Computed ionisation energy, band gap and electron affinity for a set of sheets that contain sulfur

The following table gives 6 sheets that contain sulfur together with their ionisation energy, band gap and electron affinity, as obtained from revTPSS calculations run in VASP. Before these calculations, the structures had been relaxed with another method, PBE+D3(BJ).

```
crystal              form  ionisation energy (eV)  band gap (eV)  electron affinity (eV)
ZrSnS4       single layer                     6.6          0.349                   6.255
ZrHfS4       single layer                     6.4          1.146                   5.290
Zr2Se3S      single layer                     5.8          0.475                   5.285
SnS2             3 layers                     6.7          1.570                   5.170
Bi2Sb2Te3S3  single layer                     5.5          0.778                   4.700
WMoS4        single layer                     5.8          1.807                   4.029
```

A larger electron affinity and a smaller band gap tend to go together in these crystals, even if not every crystal fits the pattern. One exception is worth pointing out: ZrHfS4 has a larger electron affinity than Zr2Se3S (5.290 eV against 5.285 eV), but its band gap is larger, 1.146 eV compared with 0.475 eV.